### Calculated mean nearest-neighbour distance and lattice parameter b of crystals of space group P2_1/m that contain tin

In this section we turn to 6 crystals of space group P2_1/m that contain tin, whose mean nearest-neighbour distance and lattice parameter b were calculated with PET-OMAD-S using UPET and are set out in the table below.

| crystal | mean nearest-neighbour distance (Å) | b (Å) |
|---|---|---|
| Si2SnN4 | 1.77 | 3.0607 |
| Ge2SnN4 | 1.87 | 3.1894 |
| GeSn2P4 | 2.42 | 3.9199 |
| Ge3Sn | 2.52 | 4.1194 |
| GeSn2As4 | 2.54 | 4.0307 |
| Cu2AgSn | 2.64 | 4.4062 |

The lattice parameter b broadly follows the mean nearest-neighbour distance, so that crystals whose mean nearest-neighbour distance is larger tend to have a lattice parameter b that is larger too. A departure from this tendency is seen for GeSn2As4 and Ge3Sn. Of the two, GeSn2As4 has the larger mean nearest-neighbour distance, 2.54 Å compared with 2.52 Å, whereas its lattice parameter b, 4.0307 Å, is smaller than the 4.1194 Å of Ge3Sn.